The following table gives the band gap and effective electron mass for 19 crystals that contain magnesium. The values are results of LDA calculations run in SIESTA. Prior to these calculations, the structures had been relaxed with PBE. No calculation is involved in the mean atomic mass, which is fixed by the chemical formula. These calculations do not establish that each of the crystals can be prepared, and some have so far been described only on paper.

```
crystal,structure,band gap (eV),electron mass (mₑ),mean atomic mass (u)
MgZnSi2O6,Pmc2_1,4.4,0.359,24.18
MgZnAl4O8,F-43m,4.4,0.359,23.26
MgZnGe2O6,R3,2.7,0.258,33.09
Mg5SeS4,R3m,2.6,0.232,32.87
Mg4NbInO8,I-4,2.5,0.397,30.92
MgZnGe2O6,Pmc2_1,2.1,0.270,33.09
MgGeO3,I4/mcm,2.0,0.296,28.99
MgHfO3,P4/mbm,1.9,0.314,50.16
Mg3PN,Pnma,1.6,0.269,23.58
MgZn2O3,Cm,1.5,0.219,33.84
MgZnSn2O6,Pmc2_1,1.3,0.200,42.31
MgZn3O4,P3m1,1.2,0.200,35.56
MgCdSn2O4,Imm2,1.2,2.039,54.77
MgZn4O5,Cm,1.2,0.188,36.58
MgZn5O6,P3m1,1.1,0.183,37.27
MgCd2PbO4,Amm2,0.9,0.711,65.04
MgZn4CdO6,Cm,0.8,0.157,41.19
Mg2Cd3HgTe6,Cm,0.7,0.065,112.67
Mg2Zn2CdO5,R3m,0.6,0.209,37.18
```

The series MgZnSi2O6 4.4 eV, MgZnGe2O6 (Pmc2_1) 2.1 eV, MgZnSn2O6 1.3 eV replaces one element by successive members further down the same group. The band gap decreases with every step. Crystals with a higher mean atomic mass tend to have a smaller band gap, although the relation is not strict.

The trend does not hold for all pairs. The mean atomic mass of MgZnGe2O6 (R3) is higher than that of Mg3PN (33.09 u against 23.58 u), but its band gap is larger (2.7 eV against 1.6 eV). MgHfO3 and MgZn3O4 also depart from the tendency. The mean atomic mass of MgHfO3 is higher (50.16 u compared with 35.56 u), but its band gap is larger, at 1.9 eV against 1.2 eV for MgZn3O4. Separating out the 5 crystals that contain cadmium gives a mean band gap of 0.8 eV for this subset and 2.2 eV for the others.